Calculated lattice parameter a, density of states near the Fermi level and Fermi velocity of crystals of the CsCl type that contain gallium

The following table gathers 9 crystals of the CsCl type that contain gallium. For each of them, the lattice parameter a, density of states near the Fermi level and Fermi velocity were obtained by calculation with PBEsol in VASP 6.6.1.

| crystal | a (Å) | DOS within 0.2 eV of the Fermi level (states/eV per atom) | mean Fermi velocity (×10⁵ m/s) |
|---|---|---|---|
| GaRh | 2.996 | 0.42 | 4.707 |
| GaCu | 2.996 | 0.35 | 10.485 |
| GaFe | 2.854 | 1.16 | 2.802 |
| GaAg | 3.236 | 0.36 | 11.567 |
| GaSb | 3.540 | 0.53 | 12.667 |
| GdGa | 3.551 | 0.57 | 4.124 |
| GaBi | 3.657 | 0.56 | 12.125 |
| TiGa | 3.128 | 1.36 | 2.615 |
| ThGa | 3.650 | 1.27 | 4.416 |

Of all the crystals in the table, TiGa has the highest density of states near the Fermi level, 1.36 states/eV per atom, and GaCu the lowest, 0.35 states/eV per atom. A higher Fermi velocity mostly goes together with a lower density of states near the Fermi level in this table, although some crystals depart from this. Compare GaSb with GaCu. The Fermi velocity is 12.667 ×10⁵ m/s for GaSb and 10.485 ×10⁵ m/s for GaCu, so that of GaSb is higher. Even so, the density of states near the Fermi level of GaSb, 0.53 states/eV per atom, is higher than that of GaCu, 0.35 states/eV per atom.